I calculated the density and volume per atom of 8 crystals of space group Pmmm with PBE, using the unnamed code, and the values are collected below. Unlike the other columns, the mean atomic mass follows directly from the formula.

| crystal | mean atomic mass (u) | density (g/cm³) | volume per atom (Å³) |
|---|---|---|---|
| GaPt12Os3 | 186.3 | 20.2 | 15.3 |
| Ga3Sb | 82.7 | 5.0 | 27.3 |
| Br | 79.9 | 3.0 | 44.0 |
| Rb2P2Te | 72.1 | 2.7 | 43.8 |
| Si2Ge3 | 54.8 | 4.6 | 19.8 |
| BAs2 | 53.6 | 5.6 | 15.8 |
| Si3Ge | 39.2 | 4.0 | 16.1 |
| Na3H | 17.5 | 1.0 | 29.0 |

The largest volume per atom I found is that of Br (44.0 Å³). The smallest volume per atom is that of GaPt12Os3 (15.3 Å³). Crystals with a higher density mostly have a smaller volume per atom.

One exception is Ga3Sb: its density is higher than that of Si3Ge (5.0 g/cm³ against 4.0 g/cm³), yet its volume per atom is larger (27.3 Å³ against 16.1 Å³). Heavier atoms explain why Ga3Sb is denser than Si3Ge. Its mean atomic mass of 82.7 u, against 39.2 u, more than makes up for its larger volume per atom. Br likewise does not follow the tendency when compared with Na3H. Its density is higher (3.0 g/cm³ versus 1.0 g/cm³), but its volume per atom is larger (44.0 Å³ versus 29.0 Å³). The higher density of Br comes from its heavier atoms. On average they weigh 79.9 u, compared with 17.5 u for Na3H, and this outweighs the larger volume per atom of Br.